For 13 crystals that contain iron, the following table gives the degree of spin polarisation near the Fermi level, net spin moment per atom and density of states near the Fermi level as calculated with WC in Quantum ESPRESSO 7.5. Before these calculations, all structures were relaxed with PBE.

| crystal | degree of spin polarisation (%) | net moment per atom (μB) | DOS within 0.2 eV of the Fermi level (states/eV per atom) |
|---|---|---|---|
| La2AlFeO6 (Fm-3m) | 22 | 0.34 | 0.70 |
| La2CrFeO6 (R-3) | 12 | 0.76 | 0.58 |
| Fe2CoPd (P4/mmm) | 55 | 1.95 | 0.68 |
| Fe5Co4Pt (P4/mmm) | 53 | 2.15 | 0.66 |
| Fe3Pt (Cu3Au type) | 63 | 2.15 | 1.10 |
| MnFeNi2 (Pmmm) | 2 | 0.96 | 1.84 |
| FeNi2Pt (P4mm) | 66 | 1.10 | 1.20 |
| Ca2NbFeO6 (P4/mmm) | 38 | 0.36 | 0.28 |
| KFeSeS (Cc) | 48 | 0.66 | 0.49 |
| FeCo3 (P-6m2) | 66 | 1.85 | 0.98 |
| MnFeNi3Pd3 (P4mm) | 48 | 1.19 | 0.70 |
| Fe3Co2Ni (P4/mmm) | 71 | 2.10 | 1.03 |
| FeCo2Pt2 (I4/mmm) | 57 | 1.43 | 0.90 |

As a rule of thumb, the net spin moment per atom tends to be larger where the degree of spin polarisation near the Fermi level is higher. There are exceptions. Not all crystals follow this pattern. The degree of spin polarisation near the Fermi level is higher for FeNi2Pt (66 %) than for Fe5Co4Pt (53 %), whereas the net spin moment per atom of FeNi2Pt (1.10 μB) is smaller than that of Fe5Co4Pt (2.15 μB). Comparing Ca2NbFeO6 with MnFeNi2 gives a further exception. Although Ca2NbFeO6 has the higher degree of spin polarisation near the Fermi level of the two (38 % versus 2 %), its net spin moment per atom is smaller: 0.36 μB for Ca2NbFeO6 and 0.96 μB for MnFeNi2. The 3 crystals that contain oxygen have a mean net spin moment per atom of 0.49 μB. The others average 1.55 μB.